Calculated with r2SCAN in VASP, the electron affinity, ionisation energy and band gap of 11 films that contain tin are collected in the table below. PBE was used beforehand to relax the crystal structures.

| crystal | crystal structure | film | electron affinity (eV) | ionisation energy (eV) | band gap (eV) |
|---|---|---|---|---|---|
| SnSiO4(010) | Cmmm | 6.5 Å | 5.870 | 7.884 | 2.0 |
| SnO2(001) | Pbcn | 5.3 Å | 6.472 | 7.690 | 1.2 |
| HfSn3O8(010) | Cmmm | 10.3 Å | 5.908 | 7.474 | 1.6 |
| CdSnO3(100) | C2/m | 5.8 Å | 5.907 | 7.301 | 1.4 |
| Sn3N4(0001) | P6_3/m | 3.5 Å | 4.889 | 6.304 | 1.4 |
| SnF2(001) | P4_12_12 | 10.6 Å | 2.298 | 5.849 | 3.6 |
| PtSnSe4(110) | Imma | 5.4 Å | 5.273 | 5.502 | 0.2 |
| Sn2Sb2Se5(010) | Cm | 5.9 Å | 3.597 | 4.977 | 1.4 |
| Ge2SnTe3(010) | Cm | 8.6 Å | 4.078 | 4.866 | 0.8 |
| SiSn(100) | Pmm2 | 6.4 Å, H-capped | 3.268 | 4.856 | 1.6 |
| SnPb2SeS2(11-20) | P3m1 | 8.5 Å | 3.316 | 4.582 | 1.3 |

The table shows a tendency for a larger electron affinity to go along with a higher ionisation energy. Ge2SnTe3(010) and SnF2(001) go against this tendency. The electron affinity of Ge2SnTe3(010) is larger (4.078 eV against 2.298 eV), but its ionisation energy is lower (4.866 eV against 5.849 eV). The 4 crystals that contain oxygen have a mean ionisation energy of 7.587 eV, the others one of 5.277 eV. The highest ionisation energy in the table belongs to SnSiO4(010) (7.884 eV), the lowest to SnPb2SeS2(11-20) (4.582 eV).